# Band gap, electron affinity and ionisation energy of films that contain arsenic

Calculations with HSE06@PBE in GPAW 26.7.0 gave the band gap, electron affinity and ionisation energy listed here for 7 films that contain arsenic. Structures used here come from an earlier relaxation with PBE.

```
crystal,crystal structure,film,band gap (eV),electron affinity (eV),ionisation energy (eV)
Li3As(11-20),P6/mmm,4.5 Å,1.7,2.193,3.9
Mg2AsI(11-20),R3m,11.2 Å,1.9,3.475,5.4
AlAs(10-10),wurtzite,3.5 Å,3.1,2.965,6.1
AlGa4As5(010),Cm,6.1 Å,0.9,4.523,5.4
Ga2AsP(110),Pmc2_1,10.3 Å,1.9,3.584,5.5
GaAlAs2(11-20),R3m,4.1 Å,2.4,3.410,5.8
NaAlAsI(110),Fmmm,14.7 Å,1.2,3.402,4.6
```

Across the table, the band gap tends to be larger in crystals whose ionisation energy is higher. Compare AlGa4As5(010) and Li3As(11-20): the ionisation energy is 5.4 eV for AlGa4As5(010) and 3.9 eV for Li3As(11-20), while the band gap is 0.9 eV and 1.7 eV. So the crystal with the higher ionisation energy here has the smaller band gap. At 3.1 eV, the band gap of AlAs(10-10) is the largest in the table. The smallest is that of AlGa4As5(010), at 0.9 eV.